Band gaps of selected crystals with the wurtzite structure

The table lists the band gaps of 9 crystals with the wurtzite structure, calculated with LAK in VASP. Structural relaxation had been carried out beforehand with PBEsol. Unlike the other columns, the mean atomic mass comes directly from the formula.

```
crystal  band gap (eV)  mean atomic mass (u)
HgTe             0.000                164.09
WN               0.000                 98.92
TaN              0.000                 97.48
InAs             0.645                 94.87
AlSb             1.556                 74.37
ZnS              3.399                 48.72
GaN              2.759                 41.87
AlP              2.663                 28.98
SiC              3.158                 20.05
```

Where the mean atomic mass is higher, the band gap is mostly smaller. Compare ZnS with AlP: the mean atomic mass is 48.72 u and 28.98 u respectively, so ZnS has the higher mean atomic mass, yet its band gap is larger (3.399 eV against 2.663 eV).